I calculated the change in volume per atom, distance to the site's neighbours and maximum atomic spin moment of 7 point defects in crystals that contain tellurium with PBEsol, using the unnamed code, and collect the results in the table below.

| crystal | crystal structure | defect | change in volume (%) | mean distance to neighbours (Å) | max. spin moment of an atom (μB) |
|---|---|---|---|---|---|
| MgTe | wurtzite | Mo-doped, cell of 48 atoms | -0.4 | 2.751 | 2.76 |
| ZnTe | zinc blende | Ti-doped, cell of 32 atoms | 1.0 | 2.709 | 1.49 |
| MnCd3Te4 | Pmm2 | Sb-doped, cell of 32 atoms | -0.5 | 2.722 | 4.09 |
| CdCu2SiTe4 | I-42m | Br-doped, cell of 32 atoms | 0.4 | 2.699 | 0.24 |
| MnTe | Cmcm | S-doped, cell of 32 atoms | -1.2 | 2.424 | 3.68 |
| BaTe | rock salt | Sb-doped, cell of 32 atoms | 0.1 | 3.483 | 0.41 |
| CdTe | P3_121 | Mn-doped, cell of 24 atoms | -1.2 | 2.716 | 4.28 |

On the whole, the change in volume per atom falls as the maximum atomic spin moment rises: where the maximum atomic spin moment is larger, the change in volume per atom is mostly smaller. An exception is Ti-doped ZnTe: its maximum atomic spin moment of 1.49 μB is larger than that of Br-doped CdCu2SiTe4 (0.24 μB), but its change in volume per atom is larger, 1.0 % compared with 0.4 %.